Crystals of space group C2/m: minimum direct gaps

We calculated the minimum direct gaps of 11 crystals of space group C2/m with PBE0@PBE, using GPAW 26.7.0, and collected the results in the table below. For the structures, we relied on a prior relaxation with r2SCAN. We list the mean atomic mass for reference. It is taken from the formula rather than computed.

```
crystal	minimum direct gap (eV)	mean atomic mass (u)
Ga2O3	4.74	37.5
TaNO	4.43	70.3
HfO2	7.89	70.2
Pb2TeO5	3.72	77.7
Pb2SO5	5.26	65.8
SiGe	1.61	50.4
NbAlO4	6.50	30.6
Mg2GeSn2O8	4.36	37.4
Si3Sn	1.73	50.7
MgZnO2	5.09	30.4
Mg5Te3Se2	2.25	66.2
```

Looking at the minimum direct gap, HfO2 comes out on top with 7.89 eV, and SiGe comes last with 1.61 eV. The minimum direct gap does not follow the mean atomic mass in any obvious way here. If we take only the 8 crystals that contain oxygen, the mean minimum direct gap is 5.25 eV. For the rest it is 1.86 eV.